## Band gaps across crystals that contain boron, computed values

This report covers 10 crystals that contain boron. Their band gaps were obtained from PBEsol calculations carried out with VASP 6.6.1. We did not relax the structures with the same method. They had been relaxed with r2SCAN before these calculations. Unlike the other columns, the mean atomic mass needs no calculation. It follows from the formula.

<table>
<tr><th>crystal</th><th>structure</th><th>band gap (eV)</th><th>mean atomic mass (u)</th></tr>
<tr><td>AlBN2</td><td>Pmc2_1</td><td>4.04</td><td>16.45</td></tr>
<tr><td>NaBF4</td><td>Cmcm</td><td>8.18</td><td>18.30</td></tr>
<tr><td>B2PN</td><td>R3m</td><td>0.23</td><td>16.65</td></tr>
<tr><td>Al2B3As5</td><td>C2</td><td>0.86</td><td>46.10</td></tr>
<tr><td>B13C2</td><td>R-3m</td><td>0.00</td><td>10.97</td></tr>
<tr><td>B4PN3</td><td>Cm</td><td>0.66</td><td>14.53</td></tr>
<tr><td>GaB5As6</td><td>Cm</td><td>0.43</td><td>47.78</td></tr>
<tr><td>GaB5Sb6</td><td>Cm</td><td>0.17</td><td>71.19</td></tr>
<tr><td>InB5P6</td><td>Cm</td><td>0.00</td><td>29.56</td></tr>
<tr><td>GaB5Sb3As3</td><td>Cm</td><td>0.00</td><td>59.48</td></tr>
</table>

In this table the band gap and the mean atomic mass show no clear relation to each other.